The table below gives the density, lattice parameter c and band gap of 7 crystals of space group Cm that contain sulfur, as calculated with r2SCAN0 in the unnamed plane-wave code.

```
crystal,density (g/cm³),c (Å),band gap (eV)
ZnAu2SnSe3S,7.069,7.247,1.383
ZnAg2SnSe3S,5.490,7.436,1.757
ZnCu2SnSe3S,5.427,6.891,1.745
Mg2Cd2Te3S,4.599,7.697,2.953
MgCdTeS,4.344,7.470,3.057
Mg2Cd2TeS3,3.964,7.219,2.810
MgCdS2,3.510,7.031,4.139
```

The highest density in the table belongs to ZnAu2SnSe3S (7.069 g/cm³). The lowest is that of MgCdS2 (3.510 g/cm³). The density generally decreases as the band gap increases. Where the band gap is larger, the density is for the most part lower. The tendency does not hold for ZnAg2SnSe3S and ZnCu2SnSe3S. With a band gap of 1.757 eV, ZnAg2SnSe3S lies above ZnCu2SnSe3S at 1.745 eV, yet the density of ZnAg2SnSe3S is higher, with 5.490 g/cm³ against 5.427 g/cm³. A mean density of 5.995 g/cm³ is found for the 3 crystals that contain selenium, and one of 4.104 g/cm³ for all other crystals in the table.